# Point defects in crystals that contain silicon: calculated change in volume per atom and gap between filled and empty levels

For 6 point defects in crystals that contain silicon, the change in volume per atom and gap between filled and empty levels given below were calculated with HSE06 using the unnamed plane-wave code.

| crystal | crystal structure | defect | change in volume (%) | gap between filled and empty levels (eV) |
|---|---|---|---|---|
| Si | C2/m | 2.08% Al | 0.45 | 0.00 |
| SiC | zinc blende | Cd-doped, cell of 54 atoms | 1.85 | 0.00 |
| HfSiC2 | P-4m2 | B-doped, cell of 32 atoms | 0.92 | 0.44 |
| Mg2Si | antifluorite | Sn-doped, cell of 48 atoms | 1.31 | 0.49 |
| Zr3SiGe2N8 | Imm2 | Nb-doped, cell of 28 atoms | -0.85 | 1.20 |
| SiO2 | C2/c | Ge-doped, cell of 24 atoms | 2.22 | 7.10 |

The gap between filled and empty levels and the change in volume per atom vary here without a clear connection.